# Crystals that contain zinc and their volume per atom and density

We report the volume per atom and density of 8 crystals that contain zinc. The values were obtained from PBE calculations in the unnamed code.

```
crystal    structure  volume per atom (Å³)  density (g/cm³)
Zn2Br3         P-3m1                 27.76             4.43
ZnCdSe4S2       Cmmm                 24.90             4.65
ZnBe5Se6        P31m                 18.29             4.42
ZnAg2         I4/mmm                 16.69             9.32
ZnBe3Se         Pmmn                 14.10             4.04
Zn2O            R-3m                 13.50             6.02
MgZn5O6        P-4m2                 12.29             5.04
Zn2O5          P-3m1                 10.95             4.57
```

Zn2Br3 shows the largest volume per atom, 27.76 Å³. At the other end, Zn2O5 has the smallest volume per atom, 10.95 Å³. The density does not follow the volume per atom in any clear way here. The density of a crystal is its mean atomic mass divided by its volume per atom. When the mass is given in u and the volume in Å³, a factor of 1.6605 converts the result to g/cm³. The mean volume per atom is 12.25 Å³ among the 3 crystals that contain oxygen and 20.35 Å³ among the others.